Crystals of space group Imm2 that contain bromine: calculated formation energy and band gap

For 10 crystals of space group Imm2 that contain bromine, the formation energy and band gap were calculated with PBE using GPAW 26.7.0, and the results are collected in the table below. The mean atomic mass column is taken from the formula rather than from the calculations.

```
crystal       mean atomic mass (u)  formation energy (eV/atom)  band gap (eV)
Ag2IBr                      105.64                     -0.3286            0.6
CsKBa4As2Br4                 99.23                     -1.6342            1.1
PdPtBr8                      94.07                     -0.2389            0.0
CsTlBrF2                     91.04                     -1.8840            2.4
CsInBrF2                     73.13                     -2.0736            2.9
CsRbSnBrCl5                  66.03                     -1.5219            2.2
CsGaBrF2                     64.11                     -2.0598            3.1
Zn3Ge3P4Br4                  61.25                     -0.1333            0.0
CsAlBrF2                     55.56                     -2.3710            2.9
Na3LiBrCl3                   32.77                     -1.7491            4.4
```

Sorting the table by formation energy shows the band gap generally decreasing, with some exceptions. The tendency does not hold for Na3LiBrCl3 and CsInBrF2. The formation energy is -1.7491 eV/atom for Na3LiBrCl3 and -2.0736 eV/atom for CsInBrF2, while the band gap is 4.4 eV and 2.9 eV respectively, so the band gap of Na3LiBrCl3 is larger.